Table of bulk modulus and Poisson's ratio: crystals that contain aluminium

Listed here are the bulk modulus and Poisson's ratio of 10 crystals that contain aluminium, as obtained from PET-OMAD-S calculations run in UPET.

| crystal | bulk modulus (GPa) | Poisson's ratio |
|---|---|---|
| Al6Se7 (P2_1/m) | 47.88 | 0.24 |
| ZnAl4CdSe8 (C2) | 38.20 | 0.26 |
| Al2NiOs (P4/mmm) | 196.88 | 0.26 |
| Al3Ga2InAs4P2 (P1) | 68.10 | 0.28 |
| AlGa2In2SbAs4 (Cm) | 56.23 | 0.28 |
| AlGaInSb3 (P1) | 45.46 | 0.29 |
| Al4Ni3Os (Im-3m) | 178.30 | 0.29 |
| Al2In2Sb3As (Pm) | 48.67 | 0.30 |
| AlInBiAs (R3m) | 46.68 | 0.31 |
| HfAlPd2 (P4/mmm) | 152.84 | 0.37 |

The bulk modulus does not follow the Poisson's ratio in any clear way here. Of the crystals in the table, HfAlPd2 has the highest Poisson's ratio (0.37) and Al6Se7 the lowest (0.24). Whether each of these crystals can be made is not something these calculations answer. Some of them exist only on paper.